### Calculated band gap and formation energy for crystals of space group C2/m that contain nitrogen

This table holds calculated band gap and formation energy for 15 crystals of space group C2/m that contain nitrogen. The method is LDA, and the program is Quantum ESPRESSO 7.5. Unlike the other columns, the mean atomic mass is taken from the formula alone. Measured band gaps are usually larger than those calculated with LDA.

```
crystal     band gap (eV)  mean atomic mass (u)  formation energy (eV/atom)
HfTi5N6               0.0                    42                      -2.178
Sc2AlN3               0.2                    26                      -2.004
Zr6CN5                0.0                    52                      -2.004
ScAlN2                0.6                    25                      -1.856
Y6ScGaN8              0.2                    48                      -1.850
TiNbN2                0.0                    42                      -1.814
Sc2GaN3               0.5                    34                      -1.633
Sc2InN3               0.8                    41                      -1.531
Zr2Hf4C3N3            0.0                    81                      -1.480
Zr2CN                 0.0                    52                      -1.450
Sc2BN3                0.0                    24                      -1.237
Sc2AlGa3N6            2.0                    34                      -1.176
ScAlInN3              2.1                    38                      -1.167
TaCr5N6               0.0                    44                      -0.973
ScInBN3               0.0                    35                      -0.614
```

Between the mean atomic mass and the formation energy there is no clear pattern here. Sc2BN3 -1.237 eV/atom, Sc2AlN3 -2.004 eV/atom, Sc2GaN3 -1.633 eV/atom, Sc2InN3 -1.531 eV/atom. Going down the group, the formation energy does not move in one direction throughout.